Minimum direct gap and lattice parameter a of crystals of space group P-43m that contain nitrogen

For 11 crystals of space group P-43m that contain nitrogen, minimum direct gap and lattice parameter a were calculated with LDA using CP2K 2026.2 and are tabulated below. Mean atomic masses follow from the formulas, not from the calculations.

```json
[
  {"crystal": "AlB3N4", "minimum direct gap (eV)": 3.57, "mean atomic mass (u)": 14.4, "a (Å)": 3.79},
  {"crystal": "Al3BN4", "minimum direct gap (eV)": 3.30, "mean atomic mass (u)": 18.5, "a (Å)": 4.15},
  {"crystal": "B4P3N", "minimum direct gap (eV)": 0.59, "mean atomic mass (u)": 18.8, "a (Å)": 4.28},
  {"crystal": "B4AsN3", "minimum direct gap (eV)": 0.78, "mean atomic mass (u)": 20.0, "a (Å)": 3.91},
  {"crystal": "ScAl3N4", "minimum direct gap (eV)": 3.67, "mean atomic mass (u)": 22.7, "a (Å)": 4.46},
  {"crystal": "GaAl3N4", "minimum direct gap (eV)": 3.42, "mean atomic mass (u)": 25.8, "a (Å)": 4.37},
  {"crystal": "Al4P3N", "minimum direct gap (eV)": 0.56, "mean atomic mass (u)": 26.9, "a (Å)": 5.14},
  {"crystal": "Al3InN4", "minimum direct gap (eV)": 2.82, "mean atomic mass (u)": 31.5, "a (Å)": 4.49},
  {"crystal": "Sc3GaN4", "minimum direct gap (eV)": 1.97, "mean atomic mass (u)": 32.6, "a (Å)": 4.73},
  {"crystal": "Y3GaN4", "minimum direct gap (eV)": 0.36, "mean atomic mass (u)": 49.1, "a (Å)": 5.01},
  {"crystal": "ScIn3N4", "minimum direct gap (eV)": 1.25, "mean atomic mass (u)": 55.7, "a (Å)": 4.92}
]
```

The largest lattice parameter a belongs to Al4P3N, at 5.14 Å. The smallest lattice parameter a belongs to AlB3N4, at 3.79 Å. Lattice parameter a and mean atomic mass tend to rise together. Compared with Sc3GaN4, Al4P3N has the larger lattice parameter a (5.14 Å against 4.73 Å), yet its mean atomic mass of 26.9 u is lower than the 32.6 u of Sc3GaN4.